### Data set on films that contain oxygen: ionisation energy and mean nearest-neighbour distance

For 10 films that contain oxygen, the ionisation energy and mean nearest-neighbour distance were computed with LDA using SIESTA 5.4.2, and the results are collected in the following table.

| crystal | crystal structure | film | ionisation energy (eV) | mean nearest-neighbour distance (Å) |
|---|---|---|---|---|
| TaVO5(010) | P2_1/m | 3.7 Å | 6.988 | 1.76 |
| GeO2(0001) | P3_121 | 7.5 Å | 8.354 | 1.77 |
| TiO2(100) | rutile | 9.2 Å | 7.839 | 1.84 |
| Rh2O3(0001) | R-3c | 7.0 Å | 5.027 | 1.95 |
| LiBiO3(11-20) | R-3c | 10.8 Å | 7.517 | 1.95 |
| Ge5Se4O6(0001) | – | 10 Å, Se at the surface | 5.594 | 1.95 |
| MgO(110) | rock salt | 18.0 Å | 4.603 | 2.06 |
| MgZnO2(110) | P4/mmm | 6.4 Å | 4.593 | 2.08 |
| HfSO(001) | P2_13 | 11.3 Å | 5.152 | 2.15 |
| Bi2SeO2(101) | I4/mmm | 11.1 Å | 4.728 | 2.38 |

The mean nearest-neighbour distances range from 1.76 Å for TaVO5(010) to 2.38 Å for Bi2SeO2(101). When the crystals are compared in pairs, the one with the higher ionisation energy usually has the smaller mean nearest-neighbour distance. Compare TiO2(100) and TaVO5(010): the ionisation energy is higher for TiO2(100) (7.839 eV against 6.988 eV), whereas the mean nearest-neighbour distance of TiO2(100) is larger (1.84 Å against 1.76 Å). This does not follow the tendency.